**Volume per atom and density for a set of crystals of space group P4/mmm that contain germanium**

The table lists the volume per atom and density of 8 crystals of space group P4/mmm that contain germanium, calculated with PBE in the unnamed plane-wave code. The mean atomic mass is not a result of the calculations. It follows directly from the chemical formula.

| crystal | volume per atom (Å³) | density (g/cm³) | mean atomic mass (u) |
|---|---|---|---|
| TiRu4Ge | 14.26 | 10.2 | 87.5 |
| CrMo3Ge8 | 15.07 | 8.5 | 76.7 |
| PtGe | 18.11 | 12.3 | 133.9 |
| Ge2TeO3 | 19.53 | 4.5 | 53.5 |
| Sc2GeSe | 19.74 | 5.1 | 60.4 |
| GeBiS2Br | 23.93 | 5.9 | 85.1 |
| GeCl3 | 26.43 | 2.8 | 44.7 |
| GeCl5 | 27.71 | 2.5 | 41.6 |

The volume per atom mostly runs against the density: crystals with a higher density generally show a smaller volume per atom. Not every pair follows the tendency. GeBiS2Br has the higher density (5.9 g/cm³, compared with 4.5 g/cm³ for Ge2TeO3), yet its volume per atom is larger (23.93 Å³, compared with 19.53 Å³).

The higher density of GeBiS2Br comes from its heavier atoms. On average they weigh 85.1 u, while those of Ge2TeO3 weigh 53.5 u, and this more than makes up for the larger volume per atom of GeBiS2Br. The volume per atom ranges from 14.26 Å³ for TiRu4Ge to 27.71 Å³ for GeCl5.